# Summary of calculated density, effective hole mass and effective electron mass in crystals that contain zinc

Here we summarize optB88-vdW calculations in CP2K of the density, effective hole mass and effective electron mass for 12 crystals that contain zinc. Unlike the other columns, the mean atomic mass is taken from the formula rather than calculated.

| crystal | density (g/cm³) | hole mass (mₑ) | mean atomic mass (u) | electron mass (mₑ) |
|---|---|---|---|---|
| Ca5ZnO6 (P-6m2) | 3.1 | 3.933 | 30.15 | 0.52 |
| Mg5ZnO6 (P-6m2) | 3.4 | 2.307 | 23.57 | 0.34 |
| Mg5ZnO6 (Cmmm) | 4.0 | 0.856 | 23.57 | 0.32 |
| ZnHgPb6S8 (P2/m) | 6.8 | 0.467 | 110.35 | 0.22 |
| ZnPbSe2 (P3m1) | 5.7 | 0.458 | 107.63 | 0.36 |
| ZnHgPb6Te8 (P2/m) | 7.3 | 0.376 | 158.12 | 0.14 |
| Zn3CdSeS3 (Cm) | 4.4 | 0.330 | 60.46 | 0.13 |
| Zn2Cd2SeS3 (Cm) | 4.6 | 0.323 | 66.34 | 0.11 |
| ZnCd3SeS3 (Cm) | 4.7 | 0.281 | 72.22 | 0.10 |
| Zn3Cd3Se5S (P3m1) | 5.1 | 0.225 | 80.02 | 0.07 |
| Zn3CdTe4 (P3m1) | 5.4 | 0.205 | 102.37 | 0.06 |
| ZnGeP2 (I-42d) | 4.0 | 0.171 | 49.99 | 0.08 |

Crystals with a larger effective hole mass mostly have a larger effective electron mass as well, though the trend is not strict. One exception is Mg5ZnO6 (Cmmm), with an effective hole mass of 0.856 mₑ and an effective electron mass of 0.32 mₑ, compared with ZnPbSe2, with an effective hole mass of 0.458 mₑ and an effective electron mass of 0.36 mₑ. Its effective hole mass is larger, but its effective electron mass is smaller.

Not every crystal here is known to be makeable. Calculations like these cannot show that, and some of the crystals exist only on paper.